This table reports calculated substitution energy, change in volume per atom and distance to the site's neighbours for 8 point defects in crystals that contain lead. All values come from MACE-MPA-0 calculations performed in MACE 0.3.16.

| crystal | crystal structure | defect | substitution energy (eV) | change in volume (%) | mean distance to neighbours (Å) |
|---|---|---|---|---|---|
| PbO2 | Pa-3 | Cl-doped, cell of 24 atoms | 0.6 | 4.660 | 2.628 |
| Ti2PbC | P6_3/mmc | Hf-doped, cell of 32 atoms | 0.0 | 0.992 | 2.236 |
| PbTiO3 | P4mm | Ga-doped, cell of 30 atoms | 0.4 | 0.099 | 1.921 |
| La5Pb3 | P6_3/mcm | Al-doped, cell of 32 atoms | 1.0 | -0.827 | 3.524 |
| SrYPb6 | Fm-3m | Ga-doped, cell of 32 atoms | 0.1 | -0.934 | 3.423 |
| Li6PtPb2 | P-62m | Sb-doped, cell of 27 atoms | -0.8 | -1.177 | 2.950 |
| Nb4Co4Sn3Pb | P-43m | As-doped, cell of 24 atoms | 0.0 | -1.484 | 2.494 |
| Si5Pb | P3m1 | Al-doped, cell of 24 atoms | -1.0 | -2.987 | 2.438 |

A positive relation between substitution energy and change in volume per atom is apparent. Crystals whose substitution energy is higher generally have a larger change in volume per atom, though not in every case. Al-doped La5Pb3 and Hf-doped Ti2PbC go against this tendency. Al-doped La5Pb3 has the higher substitution energy of the two (1.0 eV against 0.0 eV). Yet its change in volume per atom is smaller: -0.827 % against 0.992 %. Among the crystals in the table, Cl-doped PbO2 has the largest change in volume per atom, at 4.660 %, and Al-doped Si5Pb has the smallest change in volume per atom, at -2.987 %. The defects are neutral, and their energies refer to atoms exchanged with the pure elements.